# Lead-doped crystals that contain oxygen compared by substitution energy, maximum atomic spin moment and maximum gap near the Fermi level

This table covers 13 lead-doped crystals that contain oxygen. The substitution energy, maximum atomic spin moment and maximum gap near the Fermi level shown for each were calculated with PBE, with Quantum ESPRESSO as the code.

```
crystal    crystal structure                      defect  substitution energy (eV)  max. spin moment of an atom (μB)  max. gap near the Fermi level (eV)
AlGa3O6                   R3  Pb-doped, cell of 40 atoms                      7.30                              0.12                                 1.5
In2Ge2O7                C2/m  Pb-doped, cell of 33 atoms                      1.85                              0.14                                 1.2
AlGaIn2O6              P-6m2  Pb-doped, cell of 30 atoms                      2.47                              0.14                                 0.7
AlGaO3                   R3c  Pb-doped, cell of 40 atoms                      4.31                              0.14                                 1.7
Al2O3                   R-3c  Pb-doped, cell of 40 atoms                      8.30                              0.14                                 2.8
Al3GaO6                  R-3  Pb-doped, cell of 40 atoms                      4.88                              0.16                                 2.1
Li2ZrO3                 C2/c  Pb-doped, cell of 36 atoms                      5.81                              0.16                                 2.8
AlBO3                   R-3c  Pb-doped, cell of 40 atoms                      6.91                              0.18                                 4.1
TaInSi2O8              I-4m2  Pb-doped, cell of 48 atoms                      2.99                              0.19                                 1.7
LiNbO3                   R-3  Pb-doped, cell of 40 atoms                      3.98                              0.19                                 2.6
VInB2O6                  R-3  Pb-doped, cell of 40 atoms                      3.31                              1.33                                 0.8
BiFeO3                   R3c  Pb-doped, cell of 30 atoms                      0.75                              3.48                                 0.4
GaFe3O6                   R3  Pb-doped, cell of 40 atoms                      3.06                              3.55                                 0.4
```

The substitution energy is highest for Pb-doped Al2O3 (8.30 eV) and lowest for Pb-doped BiFeO3 (0.75 eV). Crystals with a higher substitution energy tend to have a larger maximum gap near the Fermi level as well, though not in every case. The trend does not hold for Pb-doped AlGa3O6 and Pb-doped LiNbO3. The substitution energy is 7.30 eV for Pb-doped AlGa3O6 and 3.98 eV for Pb-doped LiNbO3, while the maximum gap near the Fermi level is 1.5 eV for Pb-doped AlGa3O6, which is smaller than the 2.6 eV of Pb-doped LiNbO3. Pb-doped GaFe3O6 is another exception: its substitution energy is higher than that of Pb-doped In2Ge2O7 (3.06 eV against 1.85 eV), yet its maximum gap near the Fermi level is smaller (0.4 eV against 1.2 eV). If we take only the 6 crystals that contain aluminium, the mean substitution energy is 5.70 eV. For the rest it is 3.11 eV.

These are neutral defects, and the energies refer to exchange of atoms with the pure elements.